### Crystals of space group I-42m, band gaps

The band gaps in this table come from LAK calculations in VASP and cover 10 crystals of space group I-42m. All structures come from an earlier relaxation with PBEsol. I took the mean atomic mass straight from the formula, not from the calculations.

| crystal | mean atomic mass (u) | band gap (eV) |
|---|---|---|
| MnIn2PbTe4 | 125 | 0.00 |
| MnIn2SnTe4 | 114 | 0.00 |
| Ga4Bi2SbP | 106 | 0.00 |
| Si5Sn3 | 62 | 0.00 |
| KAg2PS4 | 52 | 2.09 |
| NaAg2PS4 | 50 | 2.35 |
| LiAg2PS4 | 48 | 2.26 |
| SrCaRu2O6 | 43 | 0.00 |
| SrCaZr2O6 | 41 | 4.51 |
| CaLi2GeO4 | 24 | 5.23 |

Down the group there is no simple trend in band gap: LiAg2PS4 2.26 eV, NaAg2PS4 2.35 eV, KAg2PS4 2.09 eV. I see a general tendency for a larger band gap to go with a lower mean atomic mass. One case against the trend: for KAg2PS4 the band gap is 2.09 eV and the mean atomic mass is 52 u, for SrCaRu2O6 the band gap is 0.00 eV and the mean atomic mass is 43 u. The larger band gap here comes with the higher mean atomic mass. The 3 crystals that contain calcium have a mean band gap of 3.25 eV. The others average 0.96 eV.